Quantum ESPRESSO 7.5 calculations at the rev-vdW-DF2 level supplied the minimum direct gap, density and volume per atom of the 10 crystals of space group P3m1 collected here. Unlike the other columns, the mean atomic mass comes straight from the formula rather than from the calculations.

| crystal | mean atomic mass (u) | minimum direct gap (eV) | density (g/cm³) | volume per atom (Å³) |
|---|---|---|---|---|
| CdGeSb2Se5 | 91.5 | 0.22 | 6.0 | 25.284 |
| AlInTeSe | 87.1 | 0.34 | 4.7 | 30.544 |
| Ga4TeSe3 | 80.4 | 0.35 | 5.1 | 26.349 |
| GeBi2Sb2S7 | 79.9 | 0.45 | 5.5 | 24.304 |
| TiAsI | 83.2 | 0.76 | 5.5 | 25.357 |
| HfSnSe2S2 | 86.5 | 0.92 | 5.9 | 24.272 |
| SnSeS | 76.6 | 1.06 | 5.1 | 24.741 |
| Al2TeSe | 65.1 | 1.23 | 3.8 | 28.195 |
| Hf2PtSn2S10 | 74.0 | 1.34 | 5.6 | 21.795 |
| Ca3SnBr8 | 73.2 | 2.46 | 3.7 | 32.850 |

Where the density is higher, the volume per atom is usually smaller. One pair that goes against it is CdGeSb2Se5 and GeBi2Sb2S7. Although CdGeSb2Se5 has the higher density, 6.0 g/cm³ compared with 5.5 g/cm³, its volume per atom of 25.284 Å³ is larger than the 24.304 Å³ of GeBi2Sb2S7.

Although CdGeSb2Se5 has the larger volume per atom, it is denser than GeBi2Sb2S7. Its mean atomic mass of 91.5 u, against 79.9 u for GeBi2Sb2S7, accounts for this fully, since density is mean atomic mass over volume per atom. TiAsI and SnSeS likewise do not follow the rule. The density of TiAsI is 5.5 g/cm³ and thus higher than that of SnSeS at 5.1 g/cm³, whereas the volume per atom of TiAsI, 25.357 Å³, is larger than that of SnSeS, 24.741 Å³. The atoms of TiAsI average 83.2 u, those of SnSeS only 76.6 u. Since density equals mean atomic mass divided by volume per atom, this difference in mass is enough to make TiAsI the denser crystal despite its larger volume per atom. At the top stands CdGeSb2Se5, whose density of 6.0 g/cm³ is the highest in the table. At the other end lies Ca3SnBr8, at 3.7 g/cm³. A mean density of 4.5 g/cm³ for the 3 crystals that contain tellurium stands against 5.3 g/cm³ for all the others.

Not all of these crystals are known to be makeable. Calculations like these cannot settle that, and some of the crystals exist only on paper.